Listed here are 7 crystals with the zinc-blende structure that contain carbon together with their lattice parameter a and transverse speed of sound, each calculated with PET-OMat-S in UPET.

```
crystal	a (Å)	transverse speed of sound (km/s)
NbC	4.862	2.94
TiC	4.736	3.67
GeC	4.603	4.96
ZrC	5.093	2.82
TaC	4.835	2.26
SnC	5.082	3.64
SiC	4.376	7.64
```

Crystals with a larger lattice parameter a tend to have a lower transverse speed of sound. Comparing SnC with TaC gives a counterexample. The lattice parameter a is larger for SnC (5.082 Å against 4.835 Å), while the transverse speed of sound is higher (3.64 km/s against 2.26 km/s).

SiC shows the highest transverse speed of sound, 7.64 km/s, whereas TaC shows the lowest, 2.26 km/s. In the series SiC 7.64 km/s, GeC 4.96 km/s, SnC 3.64 km/s, only one element changes, moving down its group, and the transverse speed of sound falls at each step.